### Crystals of space group R3: calculated Poisson's ratio and Debye temperature

For 14 crystals of space group R3, the Poisson's ratio and Debye temperature were calculated with CHGNet 0.3.0. The program used was the chgnet package. The table below shows the results.

\begin{tabular}{lrr}
\hline
crystal & Poisson's ratio & elastic Debye temperature (K) \\
\hline
TiRu2PbO6 & 0.42 & 256 \\
Ti2MnSnO6 & 0.34 & 410 \\
AlFe2BiO6 & 0.35 & 388 \\
LaFe2BiO6 & 0.30 & 338 \\
Li2NbVO6 & 0.26 & 502 \\
Fe2RuBiO6 & 0.36 & 295 \\
Mn2InBiO6 & 0.35 & 305 \\
Ti3WPb3O12 & 0.41 & 146 \\
Cr3NiO6 & 0.32 & 504 \\
InNi2AsO6 & 0.33 & 425 \\
ZrFe2PbO6 & 0.36 & 323 \\
HfTiNi2O6 & 0.33 & 425 \\
CrFe3O6 & 0.32 & 503 \\
Fe3TeO6 & 0.39 & 321 \\
\hline
\end{tabular}

Of all crystals in the table, Cr3NiO6 has the highest Debye temperature and Ti3WPb3O12 the lowest. The Poisson's ratio and the Debye temperature tend to move in opposite directions: a higher Poisson's ratio usually goes with a lower Debye temperature. InNi2AsO6 and LaFe2BiO6 do not follow this tendency. InNi2AsO6 has the higher Poisson's ratio (0.33 against 0.30), but its Debye temperature is higher (425 K against 338 K). Split the table in two groups. The 3 crystals that contain lead have a mean Debye temperature of 242 K, and all others have a mean of 401 K.